The following table covers 10 crystals of two elements. The net spin moment per atom, Fermi velocity and density of states near the Fermi level given there were calculated in VASP 6.6.1 with optB86b-vdW.

```
crystal           net moment per atom (μB)  mean Fermi velocity (×10⁵ m/s)  DOS within 0.2 eV of the Fermi level (states/eV per atom)
CdCo (WC type)                        0.72                            2.31                                                       1.32
MgCo (WC type)                        0.60                            2.38                                                       1.34
MnAl (CsCl type)                      0.93                            2.66                                                       1.03
MnZn (CsCl type)                      1.40                            2.96                                                       0.58
CoAg (WC type)                        0.85                            3.04                                                       1.13
MnFe (CsCl type)                      1.52                            3.07                                                       1.15
FeCo (CsCl type)                      2.21                            3.17                                                       0.85
MnCo (CsCl type)                      2.00                            3.19                                                       0.91
MnPt (CsCl type)                      2.22                            5.77                                                       0.61
MnPd (CsCl type)                      2.22                            5.92                                                       0.57
```

The Fermi velocity and the net spin moment per atom tend to rise together: crystals with a higher Fermi velocity mostly show a larger net spin moment per atom. An exception can be seen in MgCo, whose Fermi velocity (2.38 ×10⁵ m/s) is higher than that of CdCo (2.31 ×10⁵ m/s), while its net spin moment per atom (0.60 μB) is smaller than that of CdCo (0.72 μB). The mean net spin moment per atom is 1.79 μB for the 7 crystals that belong to the CsCl type, against 0.72 μB for the rest. CoAg and MnFe have nearly the same Fermi velocity (3.04 ×10⁵ m/s and 3.07 ×10⁵ m/s) but clearly different values of net spin moment per atom (0.85 μB and 1.52 μB).